## Table of refractive index, elastic constant C11 and maximum zone-centre phonon frequency without LO shift for crystals of space group I-4m2 that contain oxygen

The data set covers 12 crystals of space group I-4m2 that contain oxygen. For each crystal it gives refractive index, elastic constant C11 and maximum zone-centre phonon frequency without LO shift, calculated with PBEsol using VASP.

| crystal | long-wavelength refractive index | C11 (GPa) | max. phonon at Γ, no LO shift (cm⁻¹) |
|---|---|---|---|
| HfSi2SnO8 | 2.0 | 398.90 | 999.32 |
| ZrSi2SnO8 | 2.0 | 379.25 | 991.05 |
| HfGeO4 | 2.1 | 329.96 | 739.76 |
| Li2ScInO4 | 2.1 | 249.97 | 576.36 |
| CaZn2O3 | 2.1 | 186.04 | 512.78 |
| Zr2SiGeO8 | 2.1 | 377.21 | 962.29 |
| ScTaSi2O8 | 2.1 | 423.58 | 1030.67 |
| ZrHfGe2O8 | 2.1 | 370.59 | 888.44 |
| TiSi2SnO8 | 2.2 | 390.66 | 1027.34 |
| ScTaO4 | 2.2 | 399.31 | 676.37 |
| TiSiO4 | 2.2 | 392.99 | 797.57 |
| NbGaO4 | 2.3 | 328.48 | 667.42 |

The elastic constant C11 ranges from 186.04 GPa for CaZn2O3 to 423.58 GPa for ScTaSi2O8. The maximum zone-centre phonon frequencies without LO shift mostly follow the elastic constants C11. A crystal with a higher elastic constant C11 usually has a higher maximum zone-centre phonon frequency without LO shift. Compare ScTaO4 with ZrSi2SnO8. The elastic constant C11 of ScTaO4, 399.31 GPa, is higher than the 379.25 GPa of ZrSi2SnO8. The maximum zone-centre phonon frequency without LO shift of ScTaO4, 676.37 cm⁻¹, is lower than the 991.05 cm⁻¹ of ZrSi2SnO8. This goes against the tendency. The 6 crystals that contain silicon have a mean elastic constant C11 of 393.76 GPa. The others have a mean of 310.73 GPa.